## A comparison of mean nearest-neighbour distance and density across crystals of space group R-3m

This table collects calculated mean nearest-neighbour distance and density for 7 crystals of space group R-3m. The calculations were carried out in the unnamed code with LDA. Unlike the other columns, the mean atomic mass comes straight from the formula rather than from the calculations.

```
crystal    mean nearest-neighbour distance (Å)  mean atomic mass (u)  density (g/cm³)
Au2BrCl                                 2.7174                 127.3             10.4
NiCu3                                   2.4541                  62.3              9.7
GeSnN2                                  2.2775                  54.8              7.3
Ag2BrCl                                 2.7151                  82.8              6.7
Cu2BrCl                                 2.5068                  60.6              6.2
Co4NiSi10                               2.2691                  38.4              5.2
Zr2HfWI12                               2.7373                 129.2              5.0
```

No clear trend links the density to the mean atomic mass in this set of results. Along Cu2BrCl 6.2 g/cm³, Ag2BrCl 6.7 g/cm³, Au2BrCl 10.4 g/cm³ the density grows with each step down the group. The density ranges from 5.0 g/cm³ for Zr2HfWI12 up to 10.4 g/cm³ for Au2BrCl. Au2BrCl and Zr2HfWI12 have almost the same mean atomic mass (127.3 u and 129.2 u), but their density differs clearly, at 10.4 g/cm³ and 5.0 g/cm³.